Using SIESTA, the density of states near the Fermi level and Fermi velocity of the 12 crystals of two elements collected in this table were computed with PBE. Mean atomic masses were obtained from the formulas and are not outputs of the calculations.

| crystal | structure | mean atomic mass (u) | DOS within 0.2 eV of the Fermi level (states/eV per atom) | mean Fermi velocity (×10⁵ m/s) |
|---|---|---|---|---|
| Mg3Al | Cu3Au type | 24.97 | 0.41 | 10.3 |
| VSi2 | I4/mmm | 35.70 | 0.41 | 5.0 |
| TiAs | NiAs type | 61.39 | 0.84 | 2.9 |
| ZnCu | R-3m | 64.46 | 0.27 | 11.7 |
| FeSe | wurtzite | 67.41 | 1.82 | 1.2 |
| CuRu | P4/mmm | 82.31 | 1.43 | 3.6 |
| CdAs | rock salt | 93.67 | 0.60 | 8.4 |
| AgRu3 | Cmmm | 102.77 | 1.50 | 3.2 |
| TaAl | P4/mmm | 103.97 | 0.39 | 6.0 |
| TaSi | I-4m2 | 104.52 | 0.52 | 6.3 |
| InPd | WC type | 110.62 | 0.46 | 7.5 |
| Ag2Pt | I4/mmm | 136.94 | 0.42 | 8.1 |

In most cases, a higher density of states near the Fermi level goes together with a lower Fermi velocity. This does not hold for CdAs compared with VSi2. With a higher density of states near the Fermi level, 0.60 states/eV per atom versus 0.41 states/eV per atom, CdAs nonetheless has a higher Fermi velocity, 8.4 ×10⁵ m/s versus 5.0 ×10⁵ m/s. The tendency is also broken by Ag2Pt and TaAl, since Ag2Pt, despite its higher density of states near the Fermi level (0.42 states/eV per atom, compared with 0.39 states/eV per atom for TaAl), has a Fermi velocity of 8.1 ×10⁵ m/s, which is higher than the 6.0 ×10⁵ m/s of TaAl. With 1.82 states/eV per atom, FeSe shows the highest density of states near the Fermi level in the table, while the lowest density of states near the Fermi level, 0.27 states/eV per atom, belongs to ZnCu.